I used Quantum ESPRESSO with LDA to calculate the minimum direct gaps of 7 crystals that contain silver. The table collects the results. I had relaxed the crystal structures with PBEsol before these calculations. Unlike the other columns, the mean atomic mass comes from the formula, not from the calculations.

| crystal | structure | mean atomic mass (u) | minimum direct gap (eV) |
|---|---|---|---|
| K2GaAgCl6 | Fm-3m | 47 | 0.5 |
| KAg2PS4 | I-42m | 52 | 1.6 |
| KAgO | I4/mmm | 54 | 1.7 |
| RbAg2PS4 | I-42m | 58 | 1.7 |
| AgReO4 | I4_1/a | 60 | 1.9 |
| CdAg2SiS4 | I-42m | 61 | 0.9 |
| BaAg2S2 | P-3m1 | 83 | 0.8 |

Knowing the mean atomic mass of a crystal in this table tells little about its minimum direct gap. No crystal here has a minimum direct gap above that of AgReO4 (1.9 eV) or below that of K2GaAgCl6 (0.5 eV).

Calculations of this kind do not show whether all of these crystals can be made, and some of them exist only on paper.